Collected below are the outward shift of the neighbours and maximum shift of a host atom of 8 silicon vacancies, obtained from SevenNet-l3i5 calculations carried out with SevenNet 0.13.0.

```
crystal   crystal structure                                      defect  mean outward shift of neighbours (Å)  max. shift of a host atom (Å)
Ti5Si3             P6_3/mcm                Si vacancy, cell of 31 atoms                                -0.023                            0.1
NiSi                  P2_13                Si vacancy, cell of 31 atoms                                 0.072                            0.1
CoNi3Si8              Pm-3m                Si vacancy, cell of 23 atoms                                 0.038                            0.1
Si                      R-3  Si vacancy (site 1 of 2), cell of 31 atoms                                -0.380                            1.1
Si5SnC6                P3m1  Si vacancy (site 1 of 5), cell of 35 atoms                                 0.329                            0.4
SiO2                 P3_121                Si vacancy, cell of 26 atoms                                -0.071                            0.4
Si3N4                  P31c  Si vacancy (site 2 of 2), cell of 27 atoms                                 0.374                            0.9
ThFe2Si2             I4/mmm                Si vacancy, cell of 24 atoms                                 0.006                            0.1
```

The outward shift of the neighbours ranges from -0.380 Å for the Si vacancy in Si to 0.374 Å for the Si vacancy in Si3N4. The maximum shift of a host atom gives little indication of the outward shift of the neighbours here.